Below are 8 crystals of three elements with their Poisson's ratio and Young's modulus, all calculated with EAM using LAMMPS.

```
crystal    structure  Poisson's ratio  Young's modulus (GPa)
FeNi2Pt        F-43m           0.3780                 146.77
AlCu2Ag           Pm           0.3767                  87.23
Co2PdPt       P2_1/m           0.3740                 165.46
FeCoPt2         Pmm2           0.3720                 169.84
Cu4Ag3Pt        Pmm2           0.3687                  96.40
Ni12Pd2Pt       C2/m           0.3316                 175.80
Ta2W3Mo         Cmm2           0.3097                 295.39
TaW2Mo          Ama2           0.2998                 322.90
```

At 322.90 GPa, the Young's modulus of TaW2Mo is the highest. At 87.23 GPa, that of AlCu2Ag is the lowest. Crystals with a higher Poisson's ratio mostly have a lower Young's modulus. The tendency does not hold for Co2PdPt against Cu4Ag3Pt. With a Poisson's ratio of 0.3740 against 0.3687, Co2PdPt still has a Young's modulus of 165.46 GPa, which is higher than the 96.40 GPa of Cu4Ag3Pt. Those that contain platinum, 5 in all, average 150.85 GPa in Young's modulus. The remaining crystals average 235.17 GPa.